**Table of volume per atom and density for crystals that contain oxygen**

For this report I calculated the volume per atom and density of 9 crystals that contain oxygen with r2SCAN, using VASP, and the results are collected in the table. The mean atomic mass follows from the formula of each crystal and was not obtained from the calculations.

```
crystal                    volume per atom (Å³)  mean atomic mass (u)  density (g/cm³)
TiPbO4 (I4_1/a)                           11.61                 53.18             7.61
SnO2 (rutile)                             12.13                 50.24             6.88
Zr2O (rutile)                             16.03                 66.15             6.85
BaTiO3 (cubic perovskite)                 12.87                 46.64             6.02
SrFeO3 (cubic perovskite)                 10.72                 38.29             5.93
SrO (CsCl type)                           15.03                 51.81             5.72
CuO (P4/nmm)                              12.12                 39.77             5.45
LiNbO3 (R-3c)                             10.60                 29.57             4.63
TiCO3 (R-3c)                               9.30                 21.57             3.85
```

- In general I found that a larger volume per atom goes together with a higher mean atomic mass, but not in every case.
- An example that breaks the pattern is BaTiO3 compared with TiPbO4. Its volume per atom (12.87 Å³) is larger than that of TiPbO4 (11.61 Å³), and still its mean atomic mass (46.64 u) is lower than the 53.18 u of TiPbO4.
- The volume per atom ranges from 9.30 Å³ for TiCO3 to 16.03 Å³ for Zr2O.